Maximum shift of a host atom and outward shift of the neighbours of point defects in crystals that contain indium

The table lists the maximum shift of a host atom and outward shift of the neighbours of 15 point defects in crystals that contain indium, as calculated with SevenNet-l3i5 in SevenNet.

| crystal | crystal structure | defect | max. shift of a host atom (Å) | mean outward shift of neighbours (Å) |
|---|---|---|---|---|
| GaInCu2O4 | P-3m1 | Cu vacancy, cell of 31 atoms | 0.199 | 0.082 |
| Sc4AlInN6 | Cm | Sc vacancy (site 1 of 4), cell of 35 atoms | 0.193 | 0.136 |
| Al2InN3 | Cmc2_1 | N vacancy (3-fold site), cell of 47 atoms | 0.454 | 0.098 |
| GaInO3 | R3c | Ga-on-In antisite, cell of 40 atoms | 0.156 | -0.115 |
| InAlSb2 | R3m | Sb-on-Al antisite, cell of 28 atoms | 0.303 | 0.186 |
| La4InGe4Sn | P4/m | Sn-on-Ge antisite, cell of 30 atoms | 0.097 | 0.083 |
| AlIn3O6 | R3 | Al-on-In antisite (site 1 of 3), cell of 40 atoms | 0.232 | -0.175 |
| Al3Ga2InP6 | P31m | Al vacancy, cell of 35 atoms | 0.198 | -0.172 |
| InN | rock salt | In vacancy, cell of 31 atoms | 0.159 | 0.159 |
| Al4InP5 | R3m | Al vacancy (site 1 of 4), cell of 29 atoms | 0.290 | -0.161 |
| Y2Sc2InN5 | R-3m | N vacancy (next to 6 Sc), cell of 29 atoms | 0.179 | 0.176 |
| Sc6In2O | Fm-3m | O vacancy, cell of 35 atoms | 0.012 | -0.012 |
| ScInN2 | R-3m | Sc-on-In antisite, cell of 28 atoms | 0.036 | -0.029 |
| In2O3 | Pbcn | O vacancy (site 1 of 2), cell of 39 atoms | 0.173 | 0.000 |
| In4SbP3 | P-43m | Sb-on-P antisite, cell of 32 atoms | 0.193 | 0.192 |

The largest maximum shift of a host atom in the table is found for the N vacancy in Al2InN3 (0.454 Å), the smallest for the O vacancy in Sc6In2O (0.012 Å). For these crystals, the maximum shift of a host atom shows no clear dependence on the outward shift of the neighbours. The mean maximum shift of a host atom is 0.278 Å for the 6 crystals that contain aluminium and 0.134 Å for all others in the table.